Calculated maximum atomic spin moment and band gap for films that contain oxygen

Calculations with HSE06 in the unnamed plane-wave code provide the maximum atomic spin moment and band gap of the 6 films that contain oxygen compiled below. Before these calculations, all structures were relaxed with r2SCAN.

\begin{tabular}{lrrrr}
\hline
crystal & crystal structure & film & max. spin moment of an atom (μB) & band gap (eV) \\
\hline
NbNiO4(001) & P2/c & 5.0 Å & 0.87 & 2.09 \\
TiRuO4(010) & Cmmm & 13.2 Å & 1.15 & 0.00 \\
VO2(110) & P4\_2/mnm & 9.6 Å & 1.43 & 0.00 \\
NbVO4(110) & I4\_1md & 9.4 Å & 1.49 & 2.31 \\
CrIn2TeO8(010) & Cmmm & 3.4 Å & 1.91 & 1.71 \\
CrAg2O2(10-10) & P-3m1 & 10.1 Å & 2.60 & 0.00 \\
\hline
\end{tabular}

The maximum atomic spin moment shows no systematic dependence on the band gap among these crystals.